# Results for crystals that contain oxygen: band gaps

The table lists the band gaps of 19 crystals that contain oxygen, as calculated with LDA in GPAW 26.7.0. The structures entering these calculations were taken from an earlier relaxation with r2SCAN. The mean atomic mass follows from the chemical formula alone and is not a result of the calculations.

| crystal | mean atomic mass (u) | band gap (eV) |
|---|---|---|
| HfSiGeO6 (P2) | 41.69 | 4.3 |
| CaGeH2O4 (I-42d) | 22.34 | 4.3 |
| NaNbO3 (R-3) | 32.78 | 4.1 |
| HfZn2SiO6 (P2_1/c) | 43.33 | 3.3 |
| BaSrZr2O6 (P4/mmm) | 50.34 | 3.1 |
| CdTiO3 (R-3) | 41.65 | 2.9 |
| LuYAl2O6 (P2_1/c) | 41.38 | 2.8 |
| PbZrO3 (Pnma) | 69.28 | 2.6 |
| PbTeO3 (P2_1/m) | 76.56 | 2.4 |
| BaSrO4 (Cmmm) | 48.16 | 2.3 |
| Nb2O5 (Pmmn) | 37.97 | 2.2 |
| ZrSnO4 (Cmmm) | 45.66 | 2.1 |
| HgSO4 (F-43m) | 49.44 | 1.8 |
| SrZrAl2O6 (P4/mmm) | 32.88 | 1.7 |
| TiGeO4 (P2_1/c) | 30.75 | 1.4 |
| TiSnO3 (P4mm) | 42.91 | 0.9 |
| MoO2 (rutile) | 42.65 | 0.0 |
| Ba3CaRu2O9 (P-3m1) | 53.21 | 0.0 |
| KNb4O5F (P4/mmm) | 46.34 | 0.0 |

The band gap and the mean atomic mass show no clear relation in this table.